### Calculated work function and density of states near the Fermi level of films that contain germanium

The table lists the work function and density of states near the Fermi level of 8 films that contain germanium. All values were calculated with r2SCAN+SOC in the unnamed plane-wave code. Structures come from an earlier relaxation with PBEsol.

\begin{tabular}{lrrrr}
\hline
crystal & crystal structure & film & work function (eV) & DOS within 0.2 eV of the Fermi level (states/eV per atom) \\
\hline
LaPt2SiGe(010) & – & 11 Å, La at the surface & 4.066 & 0.403 \\
Ni4SiGe(100) & Pmn2\_1 & 5.6 Å & 4.882 & 0.609 \\
ZrPtGe2(010) & Pmn2\_1 & 12.4 Å & 3.780 & 0.381 \\
GePb2C(11-20) & R3m & 6.1 Å & 3.448 & 0.338 \\
Pt4SiGe(100) & C2/m & 13.3 Å & 5.022 & 0.259 \\
RhGe(001) & Pnma & 16.1 Å & 4.662 & 0.393 \\
W2Si3Ge(010) & Cmmm & 7.9 Å & 4.534 & 0.470 \\
PtIrSiGe(110) & Pmc2\_1 & 9.3 Å & 4.748 & 0.427 \\
\hline
\end{tabular}

Of all entries, Ni4SiGe(100) shows the highest density of states near the Fermi level, 0.609 states/eV per atom. At the other end is Pt4SiGe(100), with 0.259 states/eV per atom. In this set, the density of states near the Fermi level does not follow the work function.